For 14 crystals of four elements, the Poisson's ratio, bulk modulus and Debye temperature were calculated with PBEsol using the unnamed plane-wave code, and the results are collected below.

```
crystal       structure  Poisson's ratio  bulk modulus (GPa)  elastic Debye temperature (K)
Hf2TiNbN4         I-4m2           0.2604                 295                         594.71
Y2Sc5InN8        P4/mmm           0.2166                 194                         720.33
SrCaGe2O6          Pmma           0.2248                 186                         700.59
VMoSi2Ge2          Aem2           0.1864                 182                         620.72
CoNi2IrSi8         R-3m           0.3350                 174                         456.98
ZnCuAgPt           Pmm2           0.3932                 162                         238.96
BaSrZr2O6          Pmm2           0.2765                 154                         508.97
MgZnCdO3           P3m1           0.3911                 117                         327.02
Al2Ga3InP6           C2           0.2636                  82                         422.68
AlGaIn2Se6           R3           0.3601                  70                         228.49
In6SbAsP4          C222           0.2966                  59                         257.38
MgCdSeS            P3m1           0.3645                  53                         225.56
TlAgHg2Te4        I-42m           0.3547                  41                         138.37
Cs12Br5Cl3O2        R32           0.2555                  11                         123.96
```

As a rule, the bulk modulus and the Debye temperature go up together here, though not in every case. It does not hold for ZnCuAgPt and Al2Ga3InP6. Here the crystal with the higher bulk modulus, ZnCuAgPt (162 GPa against 82 GPa), is also the one whose Debye temperature is lower (238.96 K against 422.68 K). The highest Debye temperature belongs to Y2Sc5InN8, and the lowest to Cs12Br5Cl3O2.